Calculated distance to the site's neighbours and change in volume per atom of point defects in crystals that contain arsenic

The distance to the site's neighbours and change in volume per atom shown here for 9 point defects in crystals that contain arsenic were not measured but calculated, with PBE+D3(BJ) as implemented in GPAW.

```
crystal     crystal structure                                                                defect  mean distance to neighbours (Å)  change in volume (%)
BiAsTe2Se                 R3m                                                                 25% P                           2.8253                  -2.6
SiPbAs2                   R3m  In-doped, −1.5% biaxial strain in the (0001) plane, cell of 28 atoms                           2.6781                   0.0
As2S3                    C2/m                                            Sn-doped, cell of 30 atoms                           2.6623                   1.1
As4P3Cl3                   Pc                                             S-doped, cell of 40 atoms                           2.5232                  -0.1
Al3Sb2As                 P3m1                                                                25% Si                           2.4876                  -4.2
GaInAsN                  Pmm2                         25% Si, −2% biaxial strain in the (100) plane                           2.4229                  -2.6
TiAsCl                   P3m1                         25% S, −1% biaxial strain in the (0001) plane                           2.4084                  -1.6
Al2B2AsPN2              P-6m2                                            Se-doped, cell of 32 atoms                           1.9332                  -0.6
SbAsF6                     Pm                                            Si-doped, cell of 32 atoms                           1.6330                   0.2
```

Among these crystals, Si-doped SbAsF6 had the smallest distance to the site's neighbours (1.6330 Å) and BiAsTe2Se with 25% P the largest (2.8253 Å). No clear relation between the change in volume per atom and the distance to the site's neighbours was evident in this table.